# Crystals of four elements: maximum atomic spin moments

18 crystals of four elements were calculated with LDA+U in VASP 6.6.1. The table gives their maximum atomic spin moments. Before the calculations, each structure was relaxed using PBEsol. Mean atomic mass comes from the formula, not from the calculations.

\begin{tabular}{lrrr}
\hline
crystal & structure & mean atomic mass (u) & max. spin moment of an atom (μB) \\
\hline
Rb2CuBr2Cl2 & Cmce & 66.46 & 0.480 \\
Ba2VSbO6 & Pm & 54.34 & 0.732 \\
ZrCuWO6 & P4\_2nm & 48.29 & 0.747 \\
SrReTeO6 & P312 & 55.27 & 0.807 \\
Sr2VSbO6 & Amm2 & 44.39 & 0.836 \\
Li2NiW2O8 & P-1 & 43.71 & 1.773 \\
BaY2CoO5 & Immm & 50.45 & 2.698 \\
Sr2CoMoO6 & Fm-3m & 42.61 & 2.709 \\
SrMnTeO6 & P312 & 40.68 & 2.949 \\
BaSrMn2O6 & Fm-3m & 43.08 & 2.992 \\
CrAgSeS & R3m & 67.72 & 3.227 \\
BaY2FeO5 & Immm & 50.11 & 3.656 \\
Mn4ZnCdO8 & F222 & 37.54 & 3.793 \\
SrHfFe2O6 & R32 & 47.38 & 4.302 \\
ZrTiMn2O6 & R3 & 34.50 & 4.575 \\
MnAsPO6 & P312 & 28.54 & 4.620 \\
SmCoAsF & P4/nmm & 75.80 & 5.668 \\
SmCoBiF & P4/nmm & 109.32 & 5.721 \\
\hline
\end{tabular}

The maximum atomic spin moment ranges from 0.480 μB for Rb2CuBr2Cl2 to 5.721 μB for SmCoBiF. No clear relation between mean atomic mass and maximum atomic spin moment appears in this table. 4 entries contain cobalt. Their maximum atomic spin moment averages 4.199 μB, compared with 2.535 μB for the others.